Below are calculated values for 10 germanium-doped crystals. The table gives the distance to the site's neighbours and change in volume per atom, computed with MACE-MPA-0 in MACE.

<table>
<tr><th>crystal</th><th>crystal structure</th><th>defect</th><th>mean distance to neighbours (Å)</th><th>change in volume (%)</th></tr>
<tr><td>BiVO4</td><td>I4_1/a</td><td>Ge-doped, cell of 24 atoms</td><td>2.502</td><td>−0.3</td></tr>
<tr><td>LaTaSi2O8</td><td>I-4m2</td><td>Ge-doped, cell of 36 atoms</td><td>1.787</td><td>1.1</td></tr>
<tr><td>Al2Ga4P3N3</td><td>P3m1</td><td>Ge-doped, cell of 36 atoms</td><td>2.378</td><td>0.0</td></tr>
<tr><td>AlGaO3</td><td>R3c</td><td>Ge-doped, cell of 40 atoms</td><td>1.940</td><td>0.8</td></tr>
<tr><td>BaLi2MgP2O8</td><td>P-3</td><td>Ge-doped, cell of 42 atoms</td><td>1.767</td><td>2.1</td></tr>
<tr><td>ZnCuAgSiTe4</td><td>I-4</td><td>Ge-doped, cell of 32 atoms</td><td>2.682</td><td>0.7</td></tr>
<tr><td>BeTe</td><td>zinc blende</td><td>Ge-doped, cell of 54 atoms</td><td>2.431</td><td>−0.4</td></tr>
<tr><td>ScAl2GaN4</td><td>P-42m</td><td>Ge-doped, cell of 32 atoms</td><td>1.917</td><td>0.0</td></tr>
<tr><td>Al3Ga4As7</td><td>C2</td><td>Ge-doped, cell of 28 atoms</td><td>2.498</td><td>−0.4</td></tr>
<tr><td>ZnSiN2</td><td>Pna2_1</td><td>Ge-doped, cell of 32 atoms</td><td>1.864</td><td>1.4</td></tr>
</table>

In general, a larger change in volume per atom goes with a smaller distance to the site's neighbours. Compare Ge-doped ZnCuAgSiTe4 with Ge-doped BeTe. The change in volume per atom is 0.7 % for Ge-doped ZnCuAgSiTe4 and −0.4 % for Ge-doped BeTe. The distance to the site's neighbours is 2.682 Å for Ge-doped ZnCuAgSiTe4 and 2.431 Å for Ge-doped BeTe, so it is larger for the crystal with the larger change in volume per atom. The mean change in volume per atom is 1.1 % for the 3 crystals that contain silicon, and 0.3 % for the others.